The table lists the mean nearest-neighbour distance, density and band gap of 7 crystals of space group R-3m, calculated with PBEsol in Quantum ESPRESSO 7.5. Mean atomic masses were determined from the formulas and are not computed results.

\begin{tabular}{lrrrr}
\hline
crystal & mean nearest-neighbour distance (Å) & mean atomic mass (u) & density (g/cm³) & band gap (eV) \\
\hline
Hf2Nb3C5 & 2.244 & 69.6 & 10.08 & 0.0 \\
BaZnF4 & 2.217 & 46.5 & 5.20 & 3.8 \\
PtGeF6 & 1.992 & 47.7 & 4.59 & 1.7 \\
BaHgTe2 & 3.182 & 148.3 & 7.15 & 0.2 \\
Ti4FeNiIr2 & 2.603 & 86.3 & 10.39 & 0.0 \\
Au2IO3 & 2.206 & 94.8 & 9.27 & 0.0 \\
Ba2CuIO2 & 2.352 & 82.9 & 5.08 & 2.1 \\
\hline
\end{tabular}

Averaged over the 3 crystals that contain barium, the band gap is 2.0 eV. For the remaining crystals, the mean is 0.4 eV. Crystals with a higher density tend to have a smaller band gap. BaZnF4 and PtGeF6 depart from this tendency. BaZnF4 has the higher density (5.20 g/cm³ against 4.59 g/cm³), yet its band gap (3.8 eV) is larger than that of PtGeF6 (1.7 eV).